Calculated maximum gap near the Fermi level and defect formation energy of point defects in crystals that contain tellurium

Using Quantum ESPRESSO 7.5 with rev-vdW-DF2, I obtained the maximum gap near the Fermi level and defect formation energy of 8 point defects in crystals that contain tellurium, listed in the table below.

<table>
<tr><th>crystal</th><th>crystal structure</th><th>defect</th><th>max. gap near the Fermi level (eV)</th><th>defect formation energy (eV)</th></tr>
<tr><td>GeBiSb3Te7</td><td>P3m1</td><td>Ge-on-Te antisite (site 6 of 7), cell of 36 atoms</td><td>0.235</td><td>1.57</td></tr>
<tr><td>SnBi4Te7</td><td>P-3m1</td><td>Te-on-Bi antisite (site 2 of 2), cell of 36 atoms</td><td>0.238</td><td>1.30</td></tr>
<tr><td>W2TeSe3</td><td>P3m1</td><td>Se vacancy (site 1 of 3), cell of 23 atoms</td><td>0.293</td><td>3.35</td></tr>
<tr><td>W2Mo2Te5Se3</td><td>P3m1</td><td>Se vacancy (site 3 of 3), cell of 35 atoms</td><td>0.314</td><td>3.47</td></tr>
<tr><td>WMo3Te3Se5</td><td>P3m1</td><td>Se-on-Te antisite (site 1 of 3), cell of 36 atoms</td><td>0.436</td><td>−0.91</td></tr>
<tr><td>SnBiSbTe4</td><td>R3m</td><td>Sb vacancy, cell of 27 atoms</td><td>0.471</td><td>1.46</td></tr>
<tr><td>WMoTe2Se2</td><td>P3m1</td><td>W-on-Te antisite (next to 3 Mo), cell of 24 atoms</td><td>0.480</td><td>4.74</td></tr>
<tr><td>ScGe2SbTe5</td><td>P3m1</td><td>Sc-on-Ge antisite (site 2 of 2), cell of 36 atoms</td><td>0.497</td><td>−2.04</td></tr>
</table>

The maximum gap near the Fermi level and the defect formation energy do not appear to be related in any clear way here.

The defect energies are for neutral defects, taking the pure elements as the source and sink of exchanged atoms.